Crystals of three elements: formation energy, volume per atom, Young's modulus and band gap

This table gives 16 crystals of three elements and their formation energy, volume per atom, Young's modulus and band gap. All values come from PBE calculations run in GPAW.

```
crystal         structure  formation energy (eV/atom)  volume per atom (Å³)  Young's modulus (GPa)  band gap (eV)
NiMoSi       half-Heusler                      0.0104                 14.67                 124.19          0.000
ZrTaSi2              Pmmm                     −0.3694                 16.94                 173.70          0.000
BaIrO3   cubic perovskite                     −1.4571                 13.45                 160.21          0.000
TaVAl6               Cmmm                     −0.2968                 15.46                 237.61          0.000
Cu6AuPt             Fm-3m                     −0.0971                 13.32                 153.77          0.000
NbVC2              P4/mmm                     −0.4869                 10.27                 499.88          0.000
MgFeCo2           Heusler                      0.0645                 12.32                 173.13          0.000
RuWSi2            Heusler                     −0.1346                 13.56                 159.68          0.000
Ge2TeSe              R-3m                     −0.1412                 24.71                 101.40          0.279
Al4As3P                Pm                     −0.2478                 23.71                  92.99          0.281
Pb4SeS3             Pm-3m                     −0.5343                 27.83                  71.88          0.359
Pb2TeSe              R-3m                     −0.4757                 32.44                  63.93          0.578
CaMgTe4            P2_1/c                     −0.7898                 32.95                  38.39          1.410
Na4Br3F             Pm-3m                     −1.8029                 24.70                  31.70          4.180
CsLiCl2            P4/nmm                     −1.9422                 29.33                  19.04          5.068
BaSrCl4              Pmmn                     −2.5787                 31.25                  32.18          5.328
```

Most crystals with a larger band gap show a lower Young's modulus. BaSrCl4 goes against this tendency when set beside Na4Br3F. Its band gap is larger (5.328 eV against 4.180 eV). Its Young's modulus is higher (32.18 GPa against 31.70 GPa). The lowest Young's modulus is found for CsLiCl2, with 19.04 GPa. The highest is found for NbVC2, with 499.88 GPa. Calculations with PBE usually underestimate band gaps compared with measurement.